This table covers 13 crystals that contain silver and gives volume per atom, band gap and effective electron mass for each. The values come from HISS calculations run in the unnamed plane-wave code.

```
crystal        structure  volume per atom (Å³)  band gap (eV)  electron mass (mₑ)
Mg2GaAgTe4         I-42m                32.025            2.6                0.17
Ag2HgSnTe3S           Cc                31.122            0.7                0.09
CdCuAgGeTe4          I-4                30.161            1.0                0.10
KMnAgCl6            P312                28.750            1.9                4.43
Ag3P           ReO3 type                27.748            2.1                0.29
GaInAg2TeSe3          P1                27.657            1.6                0.12
Mg2AlAgSe4         I-42m                25.367            3.3                0.20
FeAg2GeSe4        Pmn2_1                25.149            1.6                0.15
MgAg2SiSe4         I-42m                25.131            2.3                0.19
Ga2CuAgTe2SeS         P1                25.079            1.8                0.15
Ga2CuAgTe2S2          C2                24.194            1.9                0.18
LiGa2AgSe4           I-4                23.899            2.8                0.19
MgCuAgSiSe4          I-4                23.503            2.4                0.19
```

The effective electron mass ranges from 0.09 mₑ for Ag2HgSnTe3S to 4.43 mₑ for KMnAgCl6. Where the band gap is larger, the effective electron mass is mostly larger too. Mg2GaAgTe4 and KMnAgCl6 go against this. Mg2GaAgTe4 has the larger band gap (2.6 eV against 1.9 eV) but the smaller effective electron mass (0.17 mₑ against 4.43 mₑ).